Maximum lasting d-shell moment, Sommerfeld coefficient and maximum instantaneous d-shell moment for a set of crystals of the NiAs type

The maximum lasting d-shell moment, Sommerfeld coefficient and maximum instantaneous d-shell moment listed here for 14 crystals of the NiAs type are calculated values. We obtained them with PBEsol+DMFT in w2dynamics 1.1.5 on the bands of Quantum ESPRESSO 7.5. Before these calculations, all structures had been relaxed with r2SCAN. The calculations assume a paramagnet at 600 K. The column with the mean atomic mass was not calculated. It is simply worked out from the chemical formula.

| crystal | mean atomic mass (u) | max. lasting moment of a d shell (μB) | Sommerfeld coefficient γ (mJ/(K²·mol of atoms)) | max. instantaneous moment of a d shell (μB) |
|---|---|---|---|---|
| RhSn | 111 | 0.0 | 0.903 | 1.1 |
| RhPb | 155 | 0.0 | 0.934 | 1.1 |
| TiN | 31 | 0.1 | 1.174 | 1.4 |
| PdSn | 113 | 0.0 | 1.373 | 0.7 |
| CoSi | 44 | 0.1 | 1.382 | 1.3 |
| PdPb | 157 | 0.0 | 1.458 | 0.7 |
| TiSi | 38 | 0.1 | 1.578 | 1.6 |
| TiSn | 83 | 0.1 | 1.688 | 1.6 |
| NbSe | 86 | 0.2 | 2.271 | 1.7 |
| CrP | 41 | 0.3 | 2.281 | 1.9 |
| TiS | 40 | 0.2 | 2.376 | 1.6 |
| CoSn | 89 | 0.3 | 2.722 | 1.4 |
| TiTe | 88 | 0.4 | 3.144 | 1.8 |
| VS | 42 | 0.5 | 3.355 | 2.0 |

The Sommerfeld coefficient ranges from 0.903 mJ/(K²·mol of atoms) for RhSn to 3.355 mJ/(K²·mol of atoms) for VS. As a rule, the Sommerfeld coefficient is larger where the maximum lasting d-shell moment is larger. This is a tendency, not a strict law. TiN and PdPb go against this tendency. TiN has the larger maximum lasting d-shell moment of the two (0.1 μB against 0.0 μB), yet its Sommerfeld coefficient (1.174 mJ/(K²·mol of atoms)) is smaller than that of PdPb (1.458 mJ/(K²·mol of atoms)).